Band gaps calculated for crystals that contain aluminium

For 10 crystals that contain aluminium, the band gaps were computed at the PBEsol level with PySCF 2.15.1. The results are collected in the table. The geometries used here had been relaxed with r2SCAN. The column of mean atomic masses is taken from the formulas and does not stem from the calculations.

```
crystal	structure	mean atomic mass (u)	band gap (eV)
AlGeP	P3m1	43.5	0.6
AlBN2	P3m1	16.5	3.6
Al3GaIn2As6	P3m1	69.2	0.2
Al3GaIn2P6	P3m1	47.2	1.0
Al3GaIn2Sb6	P3m1	92.6	0.0
AlAs	rock salt	51.0	0.0
Al3GaIn2N6	P3m1	38.7	0.8
SrAl2C2	P-3m1	33.1	0.3
Al5AsP4	I-4	33.4	1.4
LaAlO3	R-3c	42.8	3.7
```

- The band gap is mostly smaller where the mean atomic mass is higher.
- This tendency is not followed by Al3GaIn2P6 and SrAl2C2. Although Al3GaIn2P6 has the higher mean atomic mass (47.2 u against 33.1 u), its band gap is larger (1.0 eV against 0.3 eV).
- The tendency is likewise not followed by LaAlO3 and Al5AsP4. The higher mean atomic mass is found for LaAlO3 (42.8 u, compared with 33.4 u for Al5AsP4), while the band gap of LaAlO3, 3.7 eV, is larger than that of Al5AsP4, 1.4 eV.
- Along Al3GaIn2N6 0.8 eV, Al3GaIn2P6 1.0 eV, Al3GaIn2As6 0.2 eV, Al3GaIn2Sb6 0.0 eV, where only one element changes down a group of the periodic table, the band gap neither rises nor falls consistently.